Values of minimum direct gap, shear modulus and density are given for 7 crystals that contain titanium. They were obtained from PBE calculations run in the unnamed plane-wave code.

```
crystal    structure  minimum direct gap (eV)  shear modulus (GPa)  density (g/cm³)
Ti2InNi2P        R3m                    0.152                   65              6.3
Ti3GeO8         P2/m                    1.600                  112              4.6
LaTi2AuO6     P4/mmm                    1.707                   62              7.3
Sr2TiSnO6     P4/mmm                    2.325                   96              5.6
ZrTiPb2O6      Fm-3m                    2.523                   21              8.0
ZrTiPb2O6       I4mm                    2.913                   23              7.4
ZrTi3O8         Amm2                    3.056                   35              4.0
```

Crystals with a larger minimum direct gap tend to have a lower shear modulus. The trend does not hold for ZrTi3O8 relative to ZrTiPb2O6 (Fm-3m): minimum direct gap 3.056 eV against 2.523 eV, shear modulus 35 GPa against 21 GPa. The crystal with the larger minimum direct gap thus has the higher shear modulus.

The shear modulus ranges from 21 GPa for ZrTiPb2O6 (Fm-3m) to 112 GPa for Ti3GeO8. The 3 crystals that contain zirconium have a mean shear modulus of 26 GPa, the remaining ones 84 GPa.

Calculations of this kind do not show whether all of these crystals can be made. Some of them exist only on paper.